For 10 crystals that contain silver, the volume per atom and shortest interatomic distance were calculated with PBE, using the unnamed code. The results are given in the following table.

\begin{tabular}{lrr}
\hline
crystal & volume per atom (Å³) & shortest distance (Å) \\
\hline
AgI (zinc blende) & 36.39 & 2.87 \\
Cs2AgBiBr6 (Fm-3m) & 37.81 & 2.85 \\
AgCl (rock salt) & 22.09 & 2.81 \\
Cs2AgBiF6 (Fm-3m) & 21.71 & 2.28 \\
AgBr (rock salt) & 24.91 & 2.92 \\
Ag2O (Pn-3m) & 18.58 & 2.08 \\
BaAg2GeS4 (I-42m) & 24.25 & 2.25 \\
AgI (wurtzite) & 36.41 & 2.87 \\
AgF (zinc blende) & 20.42 & 2.37 \\
AgI (rock salt) & 29.19 & 3.08 \\
\hline
\end{tabular}

As a tendency, the crystals whose shortest interatomic distance is larger also show a larger volume per atom. Against the tendency, AgBr shows a larger shortest interatomic distance than Cs2AgBiBr6 (2.92 Å against 2.85 Å) together with a smaller volume per atom (24.91 Å³ against 37.81 Å³). Another exception is found for AgF and BaAg2GeS4. Although AgF has the larger shortest interatomic distance (2.37 Å, against 2.25 Å for BaAg2GeS4), its volume per atom of 20.42 Å³ is smaller than that of BaAg2GeS4, which is 24.25 Å³. PBE usually gives volumes slightly larger than measured, and so densities slightly too low.